**Films with (010) faces and their mean nearest-neighbour distance and work function**

For 9 films with (010) faces, mean nearest-neighbour distance and work function were calculated with the unnamed code at the PBEsol level, and the results are collected below.

```
crystal            crystal structure                    film  mean nearest-neighbour distance (Å)  work function (eV)
Sc3Al2In5N10(010)                  –  8 Å, Al at the surface                                 2.11                4.96
Ba3IrO6(010)                       –  12 Å, O at the surface                                 2.13                3.62
TaNbC2(010)                     R-3m                   9.4 Å                                 2.15                4.00
Mn3As2(010)                     C2/m                   6.9 Å                                 2.39                4.48
NiCu2Ag(010)                  P2_1/m                   5.3 Å                                 2.43                4.42
ZrHfSi2(010)                  P2_1/m                   7.5 Å                                 2.53                3.63
Al2Ru(010)                      Fddd                   6.0 Å                                 2.55                4.79
InSe(010)                       Pnnm                  22.1 Å                                 2.68                4.30
CuAuSn8(010)                    C222                  17.4 Å                                 2.74                4.07
```

Across these crystals, mean nearest-neighbour distance does not follow work function in any obvious way. Ranked by work function, Sc3Al2In5N10(010) stands at the top with 4.96 eV and Ba3IrO6(010) at the bottom with 3.62 eV.